## Maximum atomic spin moments in crystals that contain manganese, computed values

This table holds the maximum atomic spin moments of 15 crystals that contain manganese. The numbers come from LDA (VWN) calculations run in FLEUR MaX-R8.1. Structure relaxation was a separate step. It used another method, PBE. No calculation is needed for the mean atomic mass. The formula gives it.

```json
[
  {"crystal": "NbMn2Al (Heusler)", "mean atomic mass (u)": 57, "max. spin moment of an atom (μB)": 1.132},
  {"crystal": "Mn2GaCoN (P4/mmm)", "mean atomic mass (u)": 51, "max. spin moment of an atom (μB)": 1.248},
  {"crystal": "Mn3Ge (P6_3/mmc)", "mean atomic mass (u)": 59, "max. spin moment of an atom (μB)": 1.419},
  {"crystal": "MnFeCo9Pt (P3m1)", "mean atomic mass (u)": 70, "max. spin moment of an atom (μB)": 2.639},
  {"crystal": "MnZn3 (Cu3Au type)", "mean atomic mass (u)": 63, "max. spin moment of an atom (μB)": 2.704},
  {"crystal": "MnCoSi (Pnma)", "mean atomic mass (u)": 47, "max. spin moment of an atom (μB)": 2.769},
  {"crystal": "LaMnCu (Imma)", "mean atomic mass (u)": 86, "max. spin moment of an atom (μB)": 2.835},
  {"crystal": "Mn2PdIr (P4/mmm)", "mean atomic mass (u)": 102, "max. spin moment of an atom (μB)": 3.081},
  {"crystal": "MnCo2Sb (Heusler)", "mean atomic mass (u)": 74, "max. spin moment of an atom (μB)": 3.339},
  {"crystal": "Mn2PdPt (Pmmm)", "mean atomic mass (u)": 103, "max. spin moment of an atom (μB)": 3.556},
  {"crystal": "Mn2AuPd (Pmmm)", "mean atomic mass (u)": 103, "max. spin moment of an atom (μB)": 3.572},
  {"crystal": "MnPtSe2 (P-3m1)", "mean atomic mass (u)": 102, "max. spin moment of an atom (μB)": 3.599},
  {"crystal": "MnFe2Pd9 (P4/mmm)", "mean atomic mass (u)": 94, "max. spin moment of an atom (μB)": 3.797},
  {"crystal": "Mn2TeSe (P-6m2)", "mean atomic mass (u)": 79, "max. spin moment of an atom (μB)": 3.978},
  {"crystal": "MnTe (rock salt)", "mean atomic mass (u)": 91, "max. spin moment of an atom (μB)": 4.104}
]
```

The maximum atomic spin moment is largest for MnTe (4.104 μB) and smallest for NbMn2Al (1.132 μB). As a rule, a larger maximum atomic spin moment comes with a higher mean atomic mass. There may be exceptions. Compare Mn2TeSe (maximum atomic spin moment 3.978 μB, mean atomic mass 79 u) with Mn2PdIr (maximum atomic spin moment 3.081 μB, mean atomic mass 102 u). Mn2TeSe has the larger maximum atomic spin moment, yet the lower mean atomic mass.